Calculations with PBE in CP2K 2026.2 gave the minimum direct gap, ionisation energy and electron affinity shown here. The set covers 14 films that contain selenium. Before these calculations, the geometries were relaxed with PBEsol.

| crystal | crystal structure | film | minimum direct gap (eV) | ionisation energy (eV) | electron affinity (eV) |
|---|---|---|---|---|---|
| Sn2TeSe(11-20) | R-3m | 8.6 Å | 0.620 | 4.4 | 3.91 |
| GaCuTeSe(010) | Cc | 12.3 Å | 0.883 | 4.8 | 3.95 |
| GeSe2(110) | I-42d | 12.2 Å | 1.441 | 5.9 | 4.47 |
| Cd2Hg3Te3Se2(100) | Imm2 | 9.0 Å | 0.927 | 5.0 | 4.10 |
| ZnSe(11-20) | wurtzite | 7.9 Å | 2.215 | 5.8 | 3.62 |
| SnPbSeS(11-20) | P3m1 | 8.2 Å | 1.056 | 4.5 | 3.85 |
| Zn3SeS2(11-20) | P3m1 | 3.9 Å | 2.749 | 6.0 | 3.21 |
| Bi2Se2O(100) | P4/nmm | 8.1 Å | 0.954 | 5.3 | 4.52 |
| Cd2TeSe(11-20) | P3m1 | 6.7 Å | 1.840 | 5.4 | 3.56 |
| MgZnSe2(11-20) | P3m1 | 6.1 Å | 2.513 | 6.0 | 3.48 |
| Zn4CdSe5(11-20) | R3m | 8.1 Å | 1.869 | 5.6 | 3.74 |
| Cd3Hg3TeSe2S3(10-10) | P31m | 12.8 Å | 0.800 | 5.5 | 4.68 |
| Pb3Te2Se(10-10) | P-3m1 | 11.6 Å | 0.431 | 4.4 | 4.02 |
| HgSe(10-10) | P3_121 | 6.1 Å | 0.808 | 5.2 | 4.44 |

A larger minimum direct gap usually goes with a smaller electron affinity in this table. GeSe2(110) goes against this. Its minimum direct gap is larger than that of Sn2TeSe(11-20) (1.441 eV against 0.620 eV). Yet its electron affinity is larger (4.47 eV against 3.91 eV). The same break in the trend appears for Bi2Se2O(100) and Pb3Te2Se(10-10). The minimum direct gap of Bi2Se2O(100) (0.954 eV) is larger than that of Pb3Te2Se(10-10) (0.431 eV). Even so, the electron affinity of Bi2Se2O(100) (4.52 eV) is larger than that of Pb3Te2Se(10-10) (4.02 eV).